**Calculated mean nearest-neighbour distance, degree of spin polarisation near the Fermi level and maximum atomic spin moment of crystals of space group Fm-3m that contain oxygen**

In this example we consider 9 crystals of space group Fm-3m that contain oxygen. For each of them the mean nearest-neighbour distance, degree of spin polarisation near the Fermi level and maximum atomic spin moment were calculated at the LDA level using Quantum ESPRESSO 7.5, and the results are collected in the following table.

```
crystal    mean nearest-neighbour distance (Å)  degree of spin polarisation (%)  max. spin moment of an atom (μB)
Ba2FeCoO6                               2.0734                               58                             2.420
Sr2HfFeO6                               2.0400                              100                             1.532
La2MnFeO6                               2.0441                               55                             2.459
La2TiMnO6                               2.0488                               96                             1.069
FeCoPb2O6                               2.0331                               10                             2.365
La2AlFeO6                               2.0195                              100                             0.802
Ca2FeCoO6                               1.9809                               57                             2.368
Sr2FeCoO6                               2.0162                               61                             2.394
La2TiVO6                                2.0749                               19                             0.664
```

In this table, degree of spin polarisation near the Fermi level and mean nearest-neighbour distance show no clear relation to each other. Of the crystals in the table, La2TiVO6 has the largest mean nearest-neighbour distance, 2.0749 Å, and Ca2FeCoO6 has the smallest, 1.9809 Å.